Change in volume per atom and distance to the site's neighbours of point defects in crystals that contain zinc

Below are the change in volume per atom and distance to the site's neighbours of 13 point defects in crystals that contain zinc. They come from SevenNet-0 calculations in SevenNet 0.13.0.

| crystal | crystal structure | defect | change in volume (%) | mean distance to neighbours (Å) |
|---|---|---|---|---|
| ZnBeO2 | P3m1 | 11.1% In | 2.359 | 2.1210 |
| Zn5Se2S3 | R3m | 6.67% Ga | 0.644 | 2.4227 |
| ZnTe | zinc blende | Se-doped, cell of 32 atoms | -1.274 | 2.5446 |
| Zn2SeS | P3m1 | 25% P | 0.584 | 2.3704 |
| Mg5ZnO6 | C2/m | 10% Cu | 0.198 | 2.1507 |
| MgZnCd2O4 | Pm | In-doped, cell of 32 atoms | 2.397 | 2.1086 |
| Zn3Al2Se6 | R3 | Cd-doped, cell of 44 atoms | 0.632 | 2.6633 |
| Zn2Co3O8 | P6_3mc | Cu-doped, cell of 26 atoms | 0.219 | 2.0319 |
| ZnSiN2 | I-42d | Ga-doped, cell of 40 atoms | 0.756 | 2.0156 |
| ZrZn4As2P2 | P4/mmm | 12.5% Te | 1.181 | 3.0445 |
| ZnSiAs2 | R3m | 7.69% Ga | 0.227 | 2.4672 |
| Mg2ZnCdTe4 | Cm | As-doped, cell of 32 atoms | -1.124 | 2.5669 |
| ZnHgS2 | P3m1 | Ga-doped, cell of 36 atoms | -1.307 | 2.3269 |

Here, knowing the distance to the site's neighbours says little about the change in volume per atom.